This table contains 10 crystals of space group P-6. For each, the lattice parameter a and density of states near the Fermi level were calculated with PBE in Quantum ESPRESSO 7.5.

```
crystal	a (Å)	DOS within 0.2 eV of the Fermi level (states/eV per atom)
Ba3Hg3As2P	8.1693	0.4
Sr3Hg3As2P	7.9408	0.4
Ca3Hg3As2P	7.7212	0.4
Ta2NbP3	6.2114	0.4
Ti3Co3Si2Ge	6.0886	0.8
Ni3Ir3Si2Ge	6.0047	0.6
Ta2NbC3	5.2971	0.7
Ta2NbN3	5.2318	0.1
Ta2MoN3	5.1944	0.4
Ta2VN3	5.1294	0.2
```

In this set, the lattice parameter a does not follow the density of states near the Fermi level in any clear way. The density of states near the Fermi level is highest for Ti3Co3Si2Ge, at 0.8 states/eV per atom, and lowest for Ta2NbN3, at 0.1 states/eV per atom. A mean density of states near the Fermi level of 0.2 states/eV per atom is found for the 3 crystals that contain nitrogen, compared with 0.5 states/eV per atom for the rest. Some of these crystals exist only on paper. Calculations like these do not show which of them can be made.